We consider 6 crystals with the half-Heusler structure that contain germanium. Their band gap and bulk modulus, given in the table, are results of LDA calculations carried out in SIESTA. Band gaps calculated with LDA are usually smaller than measured ones.

| crystal | band gap (eV) | bulk modulus (GPa) |
|---|---|---|
| ZrPtGe | 1.3 | 172 |
| HfPtGe | 1.2 | 184 |
| TiNiGe | 0.7 | 167 |
| NaAlGe | 0.3 | 53 |
| CoSiGe | 0.0 | 157 |
| LiAlGe | 0.0 | 65 |

A general tendency may be observed here: the higher the bulk modulus, the larger, as a rule, the band gap. One exception is CoSiGe. Its bulk modulus of 157 GPa exceeds the 53 GPa of NaAlGe, while its band gap, at 0.0 eV, is smaller than that of NaAlGe, at 0.3 eV.